We calculated the Poisson's ratio, transverse speed of sound and elastic constant C33 of 19 crystals of space group I-4m2. The method was PBEsol, and the runs were done in VASP. The mean atomic mass needs no calculation of this kind. You can read it off the formula. Calculations like these do not tell us whether all of these crystals can be made. Some of them exist only on paper.

| crystal | mean atomic mass (u) | Poisson's ratio | transverse speed of sound (km/s) | C33 (GPa) |
|---|---|---|---|---|
| AlB2P3 | 23.59 | 0.216 | 5.77 | 268.0 |
| Ga2BP3 | 40.53 | 0.233 | 4.15 | 190.9 |
| ZrHf2TiN4 | 69.01 | 0.246 | 4.08 | 608.6 |
| Sc2AlN3 | 26.49 | 0.352 | 3.95 | 205.5 |
| TiAl2Ag | 52.43 | 0.296 | 3.13 | 166.0 |
| ScTaO4 | 48.32 | 0.358 | 3.01 | 188.9 |
| NbAl2Ru | 61.98 | 0.360 | 2.85 | 218.5 |
| Ge5Sn | 80.31 | 0.239 | 2.68 | 100.2 |
| Zn3SeS2 | 56.54 | 0.310 | 2.63 | 100.4 |
| MgZn2SeS2 | 49.69 | 0.328 | 2.60 | 88.3 |
| Al2GaBiAs2 | 80.42 | 0.270 | 2.48 | 90.5 |
| Zn2CdSeS2 | 64.38 | 0.335 | 2.28 | 90.7 |
| Mg2Zn2CdSe5 | 68.66 | 0.345 | 2.04 | 72.4 |
| MgHg2SeS2 | 94.76 | 0.372 | 1.59 | 62.3 |
| MgHg4S5 | 98.70 | 0.376 | 1.56 | 67.6 |
| Cd2HgSe3 | 110.39 | 0.369 | 1.52 | 62.8 |
| MgHg4Se5 | 122.15 | 0.371 | 1.41 | 58.2 |
| CsAlF4 | 39.31 | 0.326 | 1.40 | 23.0 |
| Hg3TeS2 | 132.25 | 0.383 | 1.31 | 60.8 |

In the table, ZrHf2TiN4 has the highest elastic constant C33. That value is 608.6 GPa. At the other end sits CsAlF4, with 23.0 GPa. Put the elastic constant C33 next to the transverse speed of sound. Where the elastic constant C33 is higher, the transverse speed of sound is mostly higher as well. NbAl2Ru and Ga2BP3 break the pattern. The elastic constant C33 of NbAl2Ru is higher: 218.5 GPa against 190.9 GPa. But its transverse speed of sound is lower: 2.85 km/s against 4.15 km/s.